# Band gaps in a set of crystals that contain oxygen

Here we look at 10 crystals that contain oxygen. Their band gaps were calculated with BLYP in VASP and are given in the table. The geometries were not relaxed in this step, but earlier with PBEsol. The mean atomic mass in the table is not a result of the calculations. It follows directly from the formula.

```
crystal            mean atomic mass (u)  band gap (eV)
SiGe3O8 (P2/m)                    31.16          2.228
ZrHfSi2O8 (Pmm2)                  37.82          2.990
ZrGeO4 (I4_1/a)                   37.98          3.968
ZrTi2N2O (I4mm)                   38.50          0.000
CuO (P4_2/mmc)                    39.77          0.000
ZrO2 (Pnma)                       41.07          4.376
SiSn3O8 (P2/m)                    42.68          1.592
BaSrZr2O6 (Amm2)                  50.34          3.409
BiAsO4 (I4_1/a)                   57.98          2.886
Ba8P4H2O (I4/mmm)                 82.70          0.658
```

The band gap does not follow the mean atomic mass in any obvious direction for this set. The mean atomic mass is almost identical for ZrGeO4 and ZrTi2N2O, 37.98 u against 38.50 u, yet their band gaps differ clearly, 3.968 eV against 0.000 eV. Band gaps calculated with BLYP are usually smaller than measured ones.